Using MACE at the MACE-MPA-0 level, I obtained the mean nearest-neighbour distance and density for 17 crystals that contain magnesium, as tabulated below. The mean atomic mass in the table is not a result of the calculations but follows directly from each formula.

| crystal | structure | mean nearest-neighbour distance (Å) | density (g/cm³) | mean atomic mass (u) |
|---|---|---|---|---|
| Mg2BeO3 | Imm2 | 1.785 | 2.818 | 17.6 |
| MgCd5O6 | P31m | 2.127 | 5.859 | 56.9 |
| MgZnSi2O6 | R3 | 1.830 | 4.374 | 24.2 |
| BaMg2As2 | I4/mmm | 2.875 | 4.232 | 67.2 |
| Mg4HfGeO8 | P3m1 | 1.921 | 4.732 | 34.0 |
| MgCo4Ge | P-6m2 | 2.411 | 7.586 | 55.4 |
| CaMg3H8 | Immm | 1.961 | 1.485 | 10.1 |
| Li4Mg4As3P | P-43m | 2.645 | 2.698 | 31.7 |
| MgZn6SnO8 | Cm | 2.010 | 5.249 | 41.5 |
| Mg2ZnCd2CuO6 | Cm | 2.022 | 5.070 | 41.5 |
| Mg3SeS2 | Immm | 2.617 | 3.189 | 36.0 |
| Mg4PbTe4Se | R3m | 2.795 | 4.207 | 89.4 |
| Mg2Zn2TeSe2S | Fmm2 | 2.482 | 3.975 | 62.1 |
| Eu2MgO3 | Immm | 2.313 | 7.297 | 62.7 |
| Mg3BiSb | P3m1 | 2.947 | 4.790 | 80.7 |
| MgMnSeO | Cm | 2.345 | 4.557 | 43.6 |
| NaMgPO3 | Cmcm | 1.894 | 2.736 | 21.0 |

As a rule, though not without exceptions, the crystals with a larger mean nearest-neighbour distance are also those whose mean atomic mass is higher. An exception: Li4Mg4As3P has a larger mean nearest-neighbour distance than MgCd5O6 (2.645 Å against 2.127 Å), yet its mean atomic mass of 31.7 u is lower than the 56.9 u of MgCd5O6. Of all entries, Mg3BiSb has the largest mean nearest-neighbour distance (2.947 Å) and Mg2BeO3 the smallest (1.785 Å).

I stress that calculations of this kind cannot tell whether every crystal here can be synthesised. Some are known only on paper.